### Calculated band gaps of crystals that contain oxygen

For 7 crystals that contain oxygen, the table gives the band gaps as calculated with r2SCAN in VASP. We take the structures from an earlier relaxation with PBE. Unlike the other values, the mean atomic mass follows directly from the formula.

\begin{tabular}{lrrr}
\hline
crystal & structure & mean atomic mass (u) & band gap (eV) \\
\hline
La2YScO6 & R3 & 50.77 & 4.95 \\
HfTiW2O8 & Pmmm & 60.17 & 0.00 \\
NaBiO2 & P4mm & 65.99 & 1.53 \\
InCu7O4 & P2/m & 51.97 & 0.33 \\
Sc2SeO2 & I4/mmm & 40.18 & 1.57 \\
SrCaTi2O6 & P4/mmm & 31.94 & 2.25 \\
In2O & Pn-3m & 81.88 & 0.00 \\
\hline
\end{tabular}

The table shows a tendency for band gap to fall where mean atomic mass rises. One departure is seen for La2YScO6, whose mean atomic mass of 50.77 u is higher than the 40.18 u of Sc2SeO2, while its band gap of 4.95 eV is larger than the 1.57 eV of Sc2SeO2. Calculations of this kind do not show whether all of these crystals can be made, and some of them exist only on paper.